The following table covers 9 crystals of space group R3 that contain oxygen. It shows their calculated elastic constant C13 and maximum zone-centre phonon frequency without LO shift, obtained with MACE-MPA-0 in MACE 0.3.16. Calculations of this kind do not show whether all of these crystals can be made. Some of them exist only on paper.

| crystal | C13 (GPa) | max. phonon at Γ, no LO shift (cm⁻¹) |
|---|---|---|
| LaRu2SbO6 | 102.9 | 489 |
| Sc3InO6 | 101.9 | 607 |
| AlCuSn2O6 | 99.0 | 612 |
| Sc2SnPbO6 | 89.8 | 615 |
| LuTaPb2O6 | 79.3 | 708 |
| Mg2TiSiO6 | 72.9 | 718 |
| InCuSn2O6 | 65.1 | 565 |
| LuGaO3 | 63.7 | 621 |
| LiHgAs3O6 | 6.7 | 780 |

The maximum zone-centre phonon frequency without LO shift is highest for LiHgAs3O6 (780 cm⁻¹) and lowest for LaRu2SbO6 (489 cm⁻¹). For most crystals here, the elastic constant C13 and the maximum zone-centre phonon frequency without LO shift change in opposite directions. A higher elastic constant C13 usually comes with a lower maximum zone-centre phonon frequency without LO shift. Sc2SnPbO6 and InCuSn2O6 go against this tendency. Sc2SnPbO6 has the higher elastic constant C13 of the two (89.8 GPa and 65.1 GPa), but its maximum zone-centre phonon frequency without LO shift of 615 cm⁻¹ is higher than that of InCuSn2O6, which is 565 cm⁻¹. Mg2TiSiO6 and LuGaO3 also go against the tendency. With 72.9 GPa, the elastic constant C13 of Mg2TiSiO6 is higher than the 63.7 GPa of LuGaO3. Its maximum zone-centre phonon frequency without LO shift, however, is higher, at 718 cm⁻¹ compared with 621 cm⁻¹. Compare LaRu2SbO6 with Sc3InO6. With an elastic constant C13 of 102.9 GPa and 101.9 GPa, the two are close. With a maximum zone-centre phonon frequency without LO shift of 489 cm⁻¹ and 607 cm⁻¹, they are not.